This table gives change in volume per atom and distance to the site's neighbours for 6 point defects in crystals that contain hafnium. The values are not measured. They were calculated with SevenNet-0+D3(BJ), using SevenNet.

```json
[
  {"crystal": "HfSiO4", "crystal structure": "I4_1/amd", "defect": "Ba-doped, cell of 48 atoms", "change in volume (%)": 5.3, "mean distance to neighbours (Å)": 2.54},
  {"crystal": "ZrHf2Se3S3", "crystal structure": "P3m1", "defect": "Cl-doped, cell of 36 atoms", "change in volume (%)": 0.1, "mean distance to neighbours (Å)": 2.63},
  {"crystal": "HfSn3S8", "crystal structure": "P2/m", "defect": "12.5% As", "change in volume (%)": 0.6, "mean distance to neighbours (Å)": 2.67},
  {"crystal": "HfGeSn2O8", "crystal structure": "Cmm2", "defect": "Ga-doped, cell of 24 atoms", "change in volume (%)": -1.4, "mean distance to neighbours (Å)": 2.02},
  {"crystal": "HfSnSe4", "crystal structure": "P-3m1", "defect": "16.7% Nb", "change in volume (%)": -1.6, "mean distance to neighbours (Å)": 2.60},
  {"crystal": "Sr2HfTiO6", "crystal structure": "I4/m", "defect": "N-doped, cell of 30 atoms", "change in volume (%)": 0.6, "mean distance to neighbours (Å)": 1.98}
]
```

Of all crystals in the table, HfSn3S8 with 12.5% As has the largest distance to the site's neighbours and N-doped Sr2HfTiO6 the smallest. There is no clear trend linking the distance to the site's neighbours to the change in volume per atom in this set of crystals. Split the table in two groups. The 3 crystals that contain oxygen have a mean distance to the site's neighbours of 2.18 Å, and all others have a mean of 2.63 Å.